Distance to the site's neighbours, change in volume per atom and gap between filled and empty levels across point defects in crystals that contain oxygen

The table lists the distance to the site's neighbours, change in volume per atom and gap between filled and empty levels of 11 point defects in crystals that contain oxygen, calculated with r2SCAN0 in the unnamed plane-wave code.

| crystal | crystal structure | defect | mean distance to neighbours (Å) | change in volume (%) | gap between filled and empty levels (eV) |
|---|---|---|---|---|---|
| YGaO3 | Pnma | Zn-doped, cell of 40 atoms | 2.016 | 0.567 | 1.647 |
| Ca2PtO4 | Pbam | S-doped, cell of 28 atoms | 2.255 | 4.329 | 3.421 |
| NbGaO4 | C2/m | Se-doped, cell of 36 atoms | 2.351 | 3.845 | 4.123 |
| Sc2O3 | C2/m | Se-doped, cell of 45 atoms | 2.501 | 3.318 | 4.957 |
| CaNi4O8 | R-3m | S-doped, cell of 26 atoms | 2.164 | 1.577 | 2.556 |
| Bi2SiO5 | Cmc2_1 | Sb-doped, cell of 32 atoms | 1.939 | 6.398 | 2.356 |
| Ba3V2O8 | R-3m | 3.12% P | 2.215 | 3.494 | 2.715 |
| WO3 | P4/ncc | Rh-doped, cell of 32 atoms | 1.857 | −0.899 | 1.451 |
| Ba3SrTa2O9 | P6_3/m | Se-doped, cell of 30 atoms | 2.796 | 3.296 | 4.423 |
| Na3InP2O8 | C2/m | Sn-doped, cell of 56 atoms | 1.915 | 3.270 | 3.869 |
| GeO2 | P4_2/mnm | Na-doped, cell of 48 atoms | 2.078 | 2.767 | 0.546 |

Of all entries, Se-doped Sc2O3 reaches the largest gap between filled and empty levels (4.957 eV), while Na-doped GeO2 stays at the smallest (0.546 eV). A larger distance to the site's neighbours tends to go with a larger gap between filled and empty levels. S-doped CaNi4O8 and Sn-doped Na3InP2O8 go against this tendency: S-doped CaNi4O8 has the larger distance to the site's neighbours (2.164 Å against 1.915 Å), yet its gap between filled and empty levels is smaller (2.556 eV against 3.869 eV).